# Table of density and volume per atom for crystals that contain boron

Calculations with PET-OMAD-S in UPET yield the density and volume per atom of 10 crystals that contain boron, which the table collects. The mean atomic mass is not a result of the calculations but follows directly from the formula. The calculations say nothing about whether each of these crystals can be made. Some of them have so far existed only on paper.

| crystal | density (g/cm³) | mean atomic mass (u) | volume per atom (Å³) |
|---|---|---|---|
| HfNbB2 (Pmn2_1) | 10.22 | 73.25 | 11.905 |
| LuY2B6 (R-3m) | 6.71 | 46.40 | 11.480 |
| GaIn4B3N8 (P3m1) | 6.20 | 42.09 | 11.281 |
| Zr2VB6 (R-3m) | 5.89 | 33.14 | 9.342 |
| In3BAs4 (R3m) | 5.54 | 81.87 | 24.545 |
| AlIn4BAs6 (C222) | 5.37 | 78.88 | 24.389 |
| B2AsN (P3m1) | 4.74 | 27.64 | 9.674 |
| BaAlBO3F2 (P-62c) | 4.53 | 32.64 | 11.976 |
| BN (NiAs type) | 3.92 | 12.41 | 5.254 |
| YB6 (Pm-3m) | 3.77 | 21.97 | 9.670 |

As a tendency, the mean atomic mass is higher in those crystals whose volume per atom is larger. The tendency does not hold for B2AsN and Zr2VB6. Although B2AsN has a larger volume per atom (9.674 Å³, compared with 9.342 Å³), its mean atomic mass is lower: 27.64 u against 33.14 u. No crystal here exceeds In3BAs4 in volume per atom, and none falls below BN.